For 6 films that contain oxygen, ionisation energy, minimum direct gap and electron affinity were calculated with PBE+D2, using Quantum ESPRESSO 7.5. Structures had been relaxed with PBEsol before these calculations.

\begin{tabular}{lrrrrr}
\hline
crystal & crystal structure & film & ionisation energy (eV) & minimum direct gap (eV) & electron affinity (eV) \\
\hline
LiNbO3(0001) & R-3 & 14.2 Å & 6.7 & 4.0 & 2.7 \\
MgO(001) & rock salt & 12.6 Å & 5.2 & 3.7 & 1.5 \\
ZrO2(100) & – & 8 Å, O at the surface & 7.3 & 3.6 & 3.7 \\
NaLiAl2O4(010) & C2/m & 7.1 Å & 5.3 & 3.1 & 2.1 \\
NaNO2(100) & Imm2 & 7.1 Å & 5.5 & 2.6 & 3.1 \\
Zr3Se2O4(100) & – & 8 Å, Se at the surface & 5.7 & 1.0 & 5.0 \\
\hline
\end{tabular}

Of all crystals here, Zr3Se2O4(100) has the largest electron affinity and MgO(001) the smallest. Where the ionisation energy is higher, the electron affinity is usually larger too. Compare LiNbO3(0001) and NaNO2(100): the ionisation energy is higher for LiNbO3(0001) (6.7 eV, against 5.5 eV), but the electron affinity is smaller (2.7 eV, against 3.1 eV).